Band gap and effective electron mass, crystals of space group R3

Band gap and effective electron mass were calculated for 11 crystals of space group R3 with PBE in CP2K 2026.2 and are collected below. Structures relaxed beforehand with PBEsol. Note on mean atomic mass: derived from the formula only.

```
crystal      band gap (eV)  electron mass (mₑ)  mean atomic mass (u)
ScAlGaInSe6           0.56                0.28                 73.03
La3ScO6               3.72                0.80                 55.77
LiSn2BiO6             1.90                1.01                 54.93
Hf3Si3N8              2.84                0.97                 52.27
ScGaIn2O6             2.49                0.29                 44.03
Zr3Ge3N8              2.27                1.88                 43.12
YScGa2O6              3.58                0.40                 36.93
Sc2Al5InO12           4.26                0.53                 26.58
Al3GaO6               4.83                0.38                 24.67
MgZnSi2O6             4.64                0.39                 24.18
B6PN5                 3.69                0.41                 13.82
```

Al3GaO6 has the largest band gap in the table, 4.83 eV. ScAlGaInSe6 has the smallest, 0.56 eV. Where the band gap is larger, the mean atomic mass is mostly lower. Counterexample: band gap of La3ScO6 is larger than that of Zr3Ge3N8 (3.72 eV, 2.27 eV), yet the mean atomic mass of La3ScO6 is higher (55.77 u, 43.12 u). 7 crystals contain oxygen. Their mean band gap is 3.63 eV, against 2.34 eV for the rest. La3ScO6 and B6PN5 match closely in band gap (3.72 eV vs 3.69 eV) while differing in mean atomic mass (55.77 u vs 13.82 u).